Calculated values of longitudinal speed of sound, formation energy, elastic constant C44 and elastic constant C12 for crystals of space group Pa-3

For 8 crystals of space group Pa-3, we calculated the longitudinal speed of sound, formation energy, elastic constant C44 and elastic constant C12 with MACE-MPA-0, using MACE 0.3.16. The results are given below.

\begin{tabular}{lrrrr}
\hline
crystal & longitudinal speed of sound (km/s) & formation energy (eV/atom) & C44 (GPa) & C12 (GPa) \\
\hline
IrO2 & 5.885 & -0.8538 & 128.98 & 190 \\
RuO2 & 7.725 & -1.0556 & 110.47 & 203 \\
PtP2 & 6.033 & -0.6978 & 82.17 & 77 \\
PtSb2 & 3.877 & -0.4712 & 40.14 & 53 \\
AlAs & 5.289 & -0.3402 & 37.04 & 42 \\
SnP2 & 4.745 & -0.0104 & 32.37 & 29 \\
PtSe2 & 3.714 & -0.2185 & 27.74 & 67 \\
PdSe2 & 3.752 & -0.2812 & 25.67 & 53 \\
\hline
\end{tabular}

A higher formation energy is, in most cases, accompanied by a lower elastic constant C12. PtSe2 departs from this trend. Its formation energy is higher than that of AlAs (-0.2185 eV/atom against -0.3402 eV/atom), yet its elastic constant C12 is higher (67 GPa against 42 GPa). RuO2 has the highest elastic constant C12 in the table, and SnP2 has the lowest elastic constant C12.